Calculations with HSE06 in the unnamed code supplied the distance to the site's neighbours, substitution energy and density of states near the Fermi level shown for the 15 arsenic-doped crystals in this table.

```
crystal,crystal structure,defect,mean distance to neighbours (Å),substitution energy (eV),DOS within 0.4 eV of the Fermi level (states/eV per atom)
TaC,rock salt,"As-doped, cell of 54 atoms",2.1846,5.226,0.22
MgCu2O3,Pmmn,"As-doped, cell of 48 atoms",2.3646,4.717,0.20
HfN,rock salt,"As-doped, cell of 54 atoms",2.4655,5.119,0.26
Hf8CN4,R-3m,"As-doped, cell of 26 atoms",2.4700,3.923,0.35
NiPdGe,P4/nmm,"As-doped, cell of 24 atoms",2.4951,0.500,0.23
YSi2,I4_1/amd,"As-doped, cell of 30 atoms",2.5290,-0.037,0.33
Pd2Si,P-62m,"As-doped, cell of 27 atoms",2.6377,0.644,0.15
Ru,hcp,"As-doped, cell of 36 atoms",2.6916,0.493,0.63
Hf2Ge,I4/mcm,"As-doped, cell of 24 atoms",2.7973,-0.639,0.29
Al5Mo,R-3c,"As-doped, cell of 48 atoms",2.8006,1.155,0.23
Sc2BiP,P6_3/mmc,"As-doped, cell of 32 atoms",2.8213,-1.251,0.25
NbAl3,I4/mmm,"As-doped, cell of 36 atoms",2.8238,1.399,0.17
TaAl3,I4/mmm,"As-doped, cell of 36 atoms",2.8373,1.431,0.20
Zr5Si3,P6_3/mcm,"As-doped, cell of 32 atoms",2.9389,-0.705,0.39
Ba5Ga5Sn,P-6m2,"As-doped, cell of 44 atoms",3.4129,-0.858,0.24
```

The highest substitution energy in the set belongs to As-doped TaC (5.226 eV), and the lowest belongs to As-doped Sc2BiP (-1.251 eV). Crystals with a higher substitution energy tend to have a smaller distance to the site's neighbours, though the trend is not strict. Compare As-doped TaAl3 with As-doped YSi2. The former has the higher substitution energy, 1.431 eV against -0.037 eV, but its distance to the site's neighbours is larger, 2.8373 Å against 2.5290 Å. The same pattern is broken again by As-doped NbAl3 and As-doped Ru. Here As-doped NbAl3 shows the higher substitution energy (1.399 eV, while As-doped Ru has 0.493 eV), and still the distance to the site's neighbours of As-doped NbAl3, 2.8238 Å, is larger than the 2.6916 Å of As-doped Ru. Defects here carry no charge, and their energies are taken relative to the pure elements with which atoms are exchanged.